**Data memo: Debye temperature, estimated Vickers hardness and elastic constant C13 of crystals of space group P3m1**

Below are calculated values of Debye temperature, estimated Vickers hardness and elastic constant C13 for 7 crystals of space group P3m1. All calculations used PET-OMat-S in UPET 0.3.1.

| crystal | elastic Debye temperature (K) | estimated Vickers hardness (GPa) | C13 (GPa) |
|---|---|---|---|
| B3SbAsP | 617 | 15.75 | 40.5 |
| AlGeP | 441 | 6.98 | 32.5 |
| Ga3AsPN | 367 | 6.34 | 45.3 |
| Ga2InAs3 | 276 | 4.73 | 27.3 |
| In6AsP5 | 279 | 4.54 | 27.2 |
| In3As2P | 253 | 4.18 | 27.0 |
| Ga3InSb4 | 217 | 3.46 | 19.6 |

Sorting by elastic constant C13 shows a tendency: a higher elastic constant C13 is usually paired with a higher estimated Vickers hardness. Ga3AsPN departs from the tendency relative to B3SbAsP: a higher elastic constant C13 (45.3 GPa against 40.5 GPa) with a lower estimated Vickers hardness (6.34 GPa against 15.75 GPa).